# Table of volume per atom and maximum atomic spin moment for crystals that contain oxygen

The volume per atom and maximum atomic spin moment shown here for 6 crystals that contain oxygen come from vdW-DF-C09 calculations run in SIESTA. The mean atomic mass column comes straight from the chemical formula, not from the calculations.

```
crystal               volume per atom (Å³)  mean atomic mass (u)  max. spin moment of an atom (μB)
MgCr2O4 (Cmcm)                        9.20                 27.47                               2.6
NbV2RuO8 (C2/m)                      10.27                 35.32                               0.4
TiNbV2O8 (C2/m)                      10.45                 30.89                               1.3
VWO4 (P-6m2)                         10.76                 49.80                               0.4
Zn5CuO6 (P3m1)                       11.76                 40.54                               0.0
Ba2Fe2S2OF2 (I4/mmm)                 17.36                 56.05                               3.4
```

The largest volume per atom in the table belongs to Ba2Fe2S2OF2, at 17.36 Å³, and the smallest volume per atom belongs to MgCr2O4, at 9.20 Å³. Crystals with a higher mean atomic mass tend to have a larger volume per atom as well. Not every pair fits. The mean atomic mass of NbV2RuO8 is higher than that of TiNbV2O8 (35.32 u against 30.89 u), and still the volume per atom of NbV2RuO8 is smaller (10.27 Å³ against 10.45 Å³).